## A table of computed maximum atomic spin moment and maximum gap near the Fermi level for gallium-doped crystals

We calculated the maximum atomic spin moment and maximum gap near the Fermi level of 6 gallium-doped crystals with r2SCAN+D3(BJ). The runs were done in the unnamed code. The table below collects the results. All structures had been relaxed with r2SCAN before these calculations.

| crystal | crystal structure | defect | max. spin moment of an atom (μB) | max. gap near the Fermi level (eV) |
|---|---|---|---|---|
| Si3GeO8 | C2 | Ga-doped, cell of 48 atoms | 0.16 | 5.2 |
| YScSi2O7 | C2 | Ga-doped, cell of 33 atoms | 0.61 | 4.8 |
| CsCSN | Pnma | Ga-doped, cell of 32 atoms | 0.58 | 2.1 |
| Zn4SeS3 | P-43m | Ga-doped, cell of 32 atoms | 0.20 | 1.7 |
| ZrTiP2Cl2 | – | Ga-doped, sheet, cell of 36 atoms | 0.16 | 1.2 |
| Cs2PdC2 | P-3m1 | Ga-doped, cell of 30 atoms | 0.27 | 0.9 |

In this set, the maximum atomic spin moment does not follow the maximum gap near the Fermi level in any clear way.